This table holds calculated electron affinity, ionisation energy, minimum direct gap and mean nearest-neighbour distance for 8 films that contain oxygen, obtained with vdW-DF-cx in SIESTA.

```
crystal,crystal structure,film,electron affinity (eV),ionisation energy (eV),minimum direct gap (eV),mean nearest-neighbour distance (Å)
Ba2SnO4(001),I4/mmm,19.9 Å,1.197,3.521,2.35,2.262
MgO(001),rock salt,12.6 Å,1.176,5.043,3.87,2.126
ZnO(001),rock salt,6.4 Å,3.879,4.872,2.40,2.120
HfO2(100),P4_2/nmc,8.9 Å,1.754,5.061,3.38,2.054
Li2O(110),antifluorite,13.1 Å,1.127,4.744,3.62,2.002
InGaZnO4(11-20),R3m,4.9 Å,4.721,5.741,1.09,1.963
ZnWO4(010),P2/c,11.6 Å,4.235,7.236,3.04,1.873
GeO2(100),P4_32_12,10.0 Å,5.516,8.367,2.85,1.787
```

Ba2SnO4(001) had the largest mean nearest-neighbour distance, 2.262 Å, and GeO2(100) the smallest, 1.787 Å. On the whole, the mean nearest-neighbour distance fell as the ionisation energy rose, though not in every case. One exception was MgO(001): its ionisation energy was higher than that of Li2O(110) (5.043 eV against 4.744 eV), yet its mean nearest-neighbour distance was larger (2.126 Å against 2.002 Å).